Listed below are 7 point defects in crystals that contain tellurium together with their maximum shift of a host atom, outward shift of the neighbours and defect formation energy. The values come from PBEsol calculations performed in the unnamed plane-wave code.

```
crystal     crystal structure                                               defect  max. shift of a host atom (Å)  mean outward shift of neighbours (Å)  defect formation energy (eV)
NbTe2                    C2/m           Te vacancy (site 2 of 3), cell of 26 atoms                            0.2                                 0.129                         1.544
Hf2Te3S3                    –    Hf vacancy (7-fold site), sheet, cell of 31 atoms                            1.1                                −0.222                         4.388
WTeSe                       –                   W vacancy, sheet, cell of 35 atoms                            0.1                                −0.055                         4.375
ZnCdTe2                 P-4m2                  Zn-on-Te antisite, cell of 32 atoms                            0.8                                −0.183                         3.020
Mg2TeS                   P3m1  Mg vacancy (next to 1 S and 3 Te), cell of 35 atoms                            0.4                                −0.296                         3.534
HgCdTe2                    Cm           Te vacancy (site 6 of 6), cell of 35 atoms                            2.2                                −0.221                         1.730
SnPb5Te4S2                 Pm     S-on-Te antisite (site 1 of 4), cell of 24 atoms                            0.2                                −0.142                        −0.222
```

The largest outward shift of the neighbours in the table belongs to the Te vacancy in NbTe2 (0.129 Å), and the smallest to the Mg vacancy in Mg2TeS (−0.296 Å). In general, the outward shift of the neighbours falls as the maximum shift of a host atom rises, though not in every case.

A case that does not fit is the comparison of the Te vacancy in HgCdTe2 (maximum shift of a host atom 2.2 Å, outward shift of the neighbours −0.221 Å) with the Mg vacancy in Mg2TeS (maximum shift of a host atom 0.4 Å, outward shift of the neighbours −0.296 Å), where the larger maximum shift of a host atom is accompanied by a larger outward shift of the neighbours. The 3 crystals that contain sulfur have a mean outward shift of the neighbours of −0.220 Å, compared with −0.083 Å for the others.